The formation energy and effective hole mass of crystals that contain magnesium

Below are calculated values of the formation energy and effective hole mass for 13 crystals that contain magnesium. The method is PBEsol, and the program is VASP 6.6.1.

| crystal | structure | formation energy (eV/atom) | hole mass (mₑ) |
|---|---|---|---|
| Mg2CrMoO8 | Amm2 | -2.2855 | 2.5 |
| MgZnO2 | P-6m2 | -2.0993 | 1.0 |
| Mg2Zn3O5 | I-4m2 | -1.9631 | 0.9 |
| Mg5TeS4 | I4/m | -1.2977 | 0.8 |
| Mg8SeS7 | P3m1 | -1.3887 | 0.7 |
| MgPbSe2 | P6_3mc | -0.7160 | 0.5 |
| Mg7HgTe8 | Pm | -0.7326 | 0.4 |
| MgCd4S5 | I-4m2 | -0.7776 | 0.4 |
| Mg5HgTe4Se2 | P3m1 | -0.7805 | 0.3 |
| Mg2Zn3CdTe2Se4 | Cm | -0.7220 | 0.3 |
| Mg4ZnCd3Te8 | R3m | -0.5928 | 0.3 |
| MgCd4HgSe3S3 | Cm | -0.6313 | 0.2 |
| Mg2Cd2HgTe5 | R3m | -0.5046 | 0.1 |

Most crystals with a larger effective hole mass have a lower formation energy. The rule is not strict. MgPbSe2 does not fit the pattern when set beside Mg5HgTe4Se2. Its effective hole mass is larger (0.5 mₑ against 0.3 mₑ). Its formation energy is higher (-0.7160 eV/atom against -0.7805 eV/atom).